Listed below are 12 films with (110) faces with their mean nearest-neighbour distance and surface energy. All values were calculated with r2SCAN in VASP.

```
crystal,crystal structure,film,mean nearest-neighbour distance (Å),surface energy (J/m²)
BN(110),zinc blende,5.1 Å,1.482,2.851
TiO2(110),I4_1/amd,6.7 Å,1.849,1.525
RuGe(110),CsCl type,4.2 Å,2.570,1.504
Al2CoNi(110),P4/mmm,8.0 Å,2.416,2.043
InCuSe2(110),I-42d,4.1 Å,2.438,0.361
CdSe(110),zinc blende,10.9 Å,2.617,0.366
CdO(110),rock salt,8.3 Å,2.297,1.502
CoNiSiGe(110),Pmm2,6.7 Å,2.316,1.095
PdSn4(110),Ccce,8.6 Å,2.698,0.522
CdS(110),zinc blende,8.2 Å,2.488,0.450
ScInN2(110),P4/mmm,6.8 Å,2.245,1.127
In2Ge(110),antifluorite,9.5 Å,2.910,0.401
```

Of all crystals listed, In2Ge(110) has the largest mean nearest-neighbour distance, at 2.910 Å, and BN(110) the smallest, at 1.482 Å. Where the surface energy is higher, the mean nearest-neighbour distance is mostly smaller. This does not hold for PdSn4(110) and InCuSe2(110). The surface energy of PdSn4(110) is higher (0.522 J/m² against 0.361 J/m²), but its mean nearest-neighbour distance is larger, at 2.698 Å against 2.438 Å. Although their surface energies are nearly the same, 1.525 J/m² for TiO2(110) and 1.504 J/m² for RuGe(110), the two differ clearly in mean nearest-neighbour distance: 1.849 Å for TiO2(110), 2.570 Å for RuGe(110).